Using VASP 6.6.1 with r2SCAN+D4, we computed the minimum direct gap, ionisation energy and electron affinity of 8 films with (001) faces. The table summarizes the results. Geometries were relaxed with r2SCAN before the runs reported here.

```
crystal         crystal structure    film  minimum direct gap (eV)  ionisation energy (eV)  electron affinity (eV)
CsI(001)                rock salt   7.8 Å                     4.60                     5.7                    1.06
NaHS(001)                  P2_1/m  11.6 Å                     4.02                     5.5                    1.50
MgH2(001)                  rutile   4.5 Å                     3.89                     5.3                    1.58
BaCeO3(001)                  Pnma  12.4 Å                     2.30                     5.3                    3.03
LiInSi2O6(001)               C2/c  10.1 Å                     2.23                     6.2                    4.01
YbTe(001)               rock salt  15.6 Å                     1.87                     4.9                    3.07
NaMgSb(001)                P4/nmm   7.6 Å                     1.80                     3.3                    1.50
InAs(001)                    Pa-3  11.1 Å                     0.62                     5.0                    4.39
```

In this set, the electron affinity is largest for InAs(001) (4.39 eV) and smallest for CsI(001) (1.06 eV). Across the table, minimum direct gap and electron affinity mostly move in opposite directions, a larger minimum direct gap usually meaning a smaller electron affinity. Compare BaCeO3(001) and NaMgSb(001): BaCeO3(001) has the larger minimum direct gap, 2.30 eV against 1.80 eV, yet its electron affinity of 3.03 eV is larger than the 1.50 eV found for NaMgSb(001).